Listed below are work function, mean nearest-neighbour distance and density of states near the Fermi level for 10 films with (11-20) faces that contain gallium. None of the values is measured, since all come from PBE calculations in GPAW 26.7.0.

\begin{tabular}{lrrrrr}
\hline
crystal & crystal structure & film & work function (eV) & mean nearest-neighbour distance (Å) & DOS within 0.2 eV of the Fermi level (states/eV per atom) \\
\hline
BaGaCu2(11-20) & R-3m & 4.3 Å & 2.89 & 2.684 & 0.89 \\
LiHfGa(11-20) & P-6m2 & 8.8 Å & 3.97 & 2.642 & 1.10 \\
Li3GaIn(11-20) & – & 9 Å, In at the surface & 3.80 & 2.733 & 0.30 \\
YGa2(11-20) & P6/mmm & 8.5 Å & 4.28 & 2.729 & 0.78 \\
Li6Ga2InHg(11-20) & – & 9 Å, Hg at the surface & 3.66 & 2.732 & 0.38 \\
Zr3Hf2Ga(11-20) & – & 10 Å, Ga at the surface & 3.59 & 2.977 & 1.27 \\
GaCuTe2(11-20) & R-3m & 6.0 Å & 4.65 & 2.671 & 0.71 \\
LiYGa4(11-20) & P-6m2 & 8.7 Å & 4.19 & 2.721 & 0.58 \\
Li6Ga2InCd(11-20) & – & 9 Å, Cd at the surface & 3.68 & 2.729 & 0.37 \\
CaGa2(11-20) & P6/mmm & 8.6 Å & 3.91 & 2.796 & 0.82 \\
\hline
\end{tabular}

At 1.27 states/eV per atom, the density of states near the Fermi level of Zr3Hf2Ga(11-20) is the highest in the set. At 0.30 states/eV per atom, that of Li3GaIn(11-20) is the lowest. The density of states near the Fermi level varies without a clear dependence on the work function.